### Shear modulus, entropy at 298 K and Debye temperature for a set of crystals of three elements

Each row gives one of 12 crystals of three elements. The columns hold the shear modulus, entropy at 298 K and Debye temperature, as calculated with PBE in Quantum ESPRESSO 7.5.

```
crystal         structure  shear modulus (GPa)  entropy at 298 K (J/(K·mol of atoms))  elastic Debye temperature (K)
RbKCl2             P4/mmm                  8.4                                  46.35                          192.8
Sr2TeSe            P4/mmm                 23.1                                  45.27                          227.4
CsCdF3   cubic perovskite                 23.5                                  37.68                          263.0
CsCaF3   cubic perovskite                 26.5                                  34.63                          319.0
Sr2SeS             P4/mmm                 29.5                                  38.57                          288.8
YScCu2            Heusler                 31.3                                  41.49                          293.4
Al2SbP              P-4m2                 36.4                                  27.47                          368.9
Al2NiRu           Heusler                 85.0                                  25.17                          497.7
CaMg3O4             Pm-3m                 98.6                                  18.42                          803.1
ScInN2             P4/mmm                109.8                                  21.60                          600.4
Sc4SN3              Pm-3m                122.8                                  20.71                          769.5
HfTi2B6              R-3m                247.1                                  11.12                          936.6
```

A higher entropy at 298 K usually goes with a lower Debye temperature here. This is a tendency, not a strict rule. YScCu2 has a higher entropy at 298 K than CsCdF3, at 41.49 J/(K·mol of atoms) against 37.68 J/(K·mol of atoms). Yet its Debye temperature is higher, at 293.4 K against 263.0 K. The highest entropy at 298 K here is 46.35 J/(K·mol of atoms), for RbKCl2. The lowest is 11.12 J/(K·mol of atoms), for HfTi2B6.